The values of band gap, formation energy and volume per atom below were calculated, not measured. They cover 10 crystals that contain gallium and were obtained with LDA in VASP 6.6.1.

```json
[
  {"crystal": "Al2GaN3", "structure": "P6_3mc", "band gap (eV)": 3.4, "formation energy (eV/atom)": -1.4265, "volume per atom (Å³)": 10.5},
  {"crystal": "LiGaNi", "structure": "P-62m", "band gap (eV)": 0.0, "formation energy (eV/atom)": -0.3169, "volume per atom (Å³)": 11.8},
  {"crystal": "AlGa3PN3", "structure": "P3m1", "band gap (eV)": 0.0, "formation energy (eV/atom)": -0.7220, "volume per atom (Å³)": 12.7},
  {"crystal": "Hf3Ga2Cu4", "structure": "P-62m", "band gap (eV)": 0.0, "formation energy (eV/atom)": -0.3675, "volume per atom (Å³)": 14.8},
  {"crystal": "Ga4N", "structure": "P-43m", "band gap (eV)": 0.0, "formation energy (eV/atom)": 0.1407, "volume per atom (Å³)": 15.4},
  {"crystal": "YScGa10Ni2", "structure": "Pmmm", "band gap (eV)": 0.0, "formation energy (eV/atom)": -0.5137, "volume per atom (Å³)": 15.8},
  {"crystal": "GaAuSe2", "structure": "P3m1", "band gap (eV)": 0.0, "formation energy (eV/atom)": -0.1632, "volume per atom (Å³)": 24.4},
  {"crystal": "Ga5Sb4As", "structure": "R3m", "band gap (eV)": 0.0, "formation energy (eV/atom)": -0.1395, "volume per atom (Å³)": 26.7},
  {"crystal": "AlGa5Sb6", "structure": "Pm", "band gap (eV)": 0.2, "formation energy (eV/atom)": -0.1155, "volume per atom (Å³)": 27.9},
  {"crystal": "GaIn2Sb3", "structure": "Imm2", "band gap (eV)": 0.0, "formation energy (eV/atom)": -0.0898, "volume per atom (Å³)": 31.6}
]
```

For the formation energy, Al2GaN3 marks the low end of the table and Ga4N the high end. Crystals with a higher formation energy mostly have a larger volume per atom as well. Ga4N and Ga5Sb4As go against the tendency. The formation energy is higher for Ga4N, at 0.1407 eV/atom against -0.1395 eV/atom. Its volume per atom is still smaller, at 15.4 Å³ against 26.7 Å³. For the 3 crystals that contain aluminium, the mean formation energy is -0.7547 eV/atom. For the rest it is -0.2071 eV/atom.